For 14 crystals of space group P4/nmm, the density and volume per atom were calculated with r2SCAN using VASP 6.6.1, and the results are collected in the following table. The mean atomic mass listed in the table is obtained from the formula, not from the calculations.

```
crystal	mean atomic mass (u)	density (g/cm³)	volume per atom (Å³)
Ta2Se	147.0	12.4	19.63
ZrReH	92.8	11.7	13.19
TaCN	69.0	10.9	10.54
InBi	161.9	8.5	31.59
InSe2	90.9	6.4	23.73
CuO	39.8	5.4	12.12
SrHI	71.8	4.5	26.67
NaGeSe	58.2	4.4	22.16
BaHCl	57.9	4.1	23.66
Al2As	43.0	4.1	17.55
KScSe2	60.5	3.8	26.59
KZnPF	38.6	2.9	22.10
CaHCl	25.5	2.5	16.74
KSr	63.4	1.6	64.68
```

The mean atomic mass and the density broadly rise together. Where the mean atomic mass is higher, the density is usually higher too. Comparing KSr with CuO shows a departure from the tendency: KSr has the higher mean atomic mass (63.4 u versus 39.8 u) but the lower density (1.6 g/cm³ versus 5.4 g/cm³). Although the atoms of KSr are heavier than those of CuO, KSr is the less dense of the two. This is because its volume per atom is larger, 64.68 Å³ compared with 12.12 Å³, and density is mean atomic mass divided by volume per atom. The two ends of the range in density are marked by Ta2Se, with 12.4 g/cm³, and by KSr, with 1.6 g/cm³. Separating the table into the 3 crystals that contain potassium and the rest gives mean values of the density of 2.8 g/cm³ and 6.8 g/cm³ respectively.